On the band gaps of crystals that contain silver

For 6 crystals that contain silver, the band gaps were calculated with vdW-DF3-opt1 using Quantum ESPRESSO, and the results are gathered in the following table. The crystal structures used in these calculations had previously been relaxed with r2SCAN. The column of mean atomic masses stands apart from the rest, as these values follow from the formula rather than from the calculations.

| crystal | mean atomic mass (u) | band gap (eV) |
|---|---|---|
| Ti4Al5Ag (P4/mmm) | 43 | 0.0 |
| Al2CuAgTe4 (Ama2) | 92 | 0.0 |
| AgRu (R-3m) | 104 | 0.0 |
| Al2CuAgTe4 (Aem2) | 92 | 0.2 |
| Ag3SeNO3 (R3c) | 58 | 0.6 |
| Al2CuAgTe4 (I-4) | 92 | 1.0 |

No clear relation between the band gap and the mean atomic mass emerges from these results.